Calculated density of states near the Fermi level, distance to the site's neighbours and change in volume per atom for point defects in crystals that contain titanium

Each row is one of 13 point defects in crystals that contain titanium. The density of states near the Fermi level, distance to the site's neighbours and change in volume per atom come from calculations with PBE. The program was VASP.

```json
[
  {"crystal": "ZrTi2N3", "crystal structure": "I4/mmm", "defect": "Hf-doped, cell of 30 atoms", "DOS within 0.4 eV of the Fermi level (states/eV per atom)": 0.410, "mean distance to neighbours (Å)": 2.220, "change in volume (%)": 1.3},
  {"crystal": "TiNbAlC", "crystal structure": "P-3m1", "defect": "25% Zr", "DOS within 0.4 eV of the Fermi level (states/eV per atom)": 0.363, "mean distance to neighbours (Å)": 2.259, "change in volume (%)": 2.1},
  {"crystal": "ScTiCo4", "crystal structure": "F-43m", "defect": "Hf-doped, cell of 24 atoms", "DOS within 0.4 eV of the Fermi level (states/eV per atom)": 1.296, "mean distance to neighbours (Å)": 2.872, "change in volume (%)": 1.2},
  {"crystal": "ZrHf3Ti2N6", "crystal structure": "Pm", "defect": "S-doped, cell of 24 atoms", "DOS within 0.4 eV of the Fermi level (states/eV per atom)": 0.371, "mean distance to neighbours (Å)": 2.438, "change in volume (%)": 4.2},
  {"crystal": "TiNb3Mo2C3", "crystal structure": "P3m1", "defect": "V-doped, cell of 36 atoms", "DOS within 0.4 eV of the Fermi level (states/eV per atom)": 0.516, "mean distance to neighbours (Å)": 2.059, "change in volume (%)": -0.5},
  {"crystal": "Hf2TiCN2", "crystal structure": "P3m1", "defect": "8.33% Zr", "DOS within 0.4 eV of the Fermi level (states/eV per atom)": 0.290, "mean distance to neighbours (Å)": 2.298, "change in volume (%)": 0.2},
  {"crystal": "Ti3Nb2C2N3", "crystal structure": "R3m", "defect": "25% W", "DOS within 0.4 eV of the Fermi level (states/eV per atom)": 0.393, "mean distance to neighbours (Å)": 2.189, "change in volume (%)": -0.7},
  {"crystal": "Zr2HfTi3N6", "crystal structure": "P3m1", "defect": "16.7% O", "DOS within 0.4 eV of the Fermi level (states/eV per atom)": 0.404, "mean distance to neighbours (Å)": 2.299, "change in volume (%)": 0.5},
  {"crystal": "TiNb2MoN4", "crystal structure": "P-3m1", "defect": "W-doped, cell of 32 atoms", "DOS within 0.4 eV of the Fermi level (states/eV per atom)": 0.404, "mean distance to neighbours (Å)": 2.160, "change in volume (%)": 0.1},
  {"crystal": "HfTiSi2", "crystal structure": "P2_1/m", "defect": "12.5% Zr, +3% biaxial strain in the (100) plane", "DOS within 0.4 eV of the Fermi level (states/eV per atom)": 0.409, "mean distance to neighbours (Å)": 2.760, "change in volume (%)": 0.2},
  {"crystal": "ScTiN2", "crystal structure": "Pmmn", "defect": "Mg-doped, cell of 32 atoms", "DOS within 0.4 eV of the Fermi level (states/eV per atom)": 0.259, "mean distance to neighbours (Å)": 2.206, "change in volume (%)": 0.4},
  {"crystal": "TiSi", "crystal structure": "Pnma", "defect": "6.25% Ge", "DOS within 0.4 eV of the Fermi level (states/eV per atom)": 0.427, "mean distance to neighbours (Å)": 2.617, "change in volume (%)": 0.5},
  {"crystal": "Hf2Ti2AlN3", "crystal structure": "P6_3/mmc", "defect": "16.7% As", "DOS within 0.4 eV of the Fermi level (states/eV per atom)": 0.390, "mean distance to neighbours (Å)": 2.740, "change in volume (%)": 7.3}
]
```

The density of states near the Fermi level says little about the distance to the site's neighbours here. The two do not follow each other in any clear way. For the 8 crystals that contain nitrogen, the density of states near the Fermi level averages 0.365 states/eV per atom. For all the others it averages 0.602 states/eV per atom.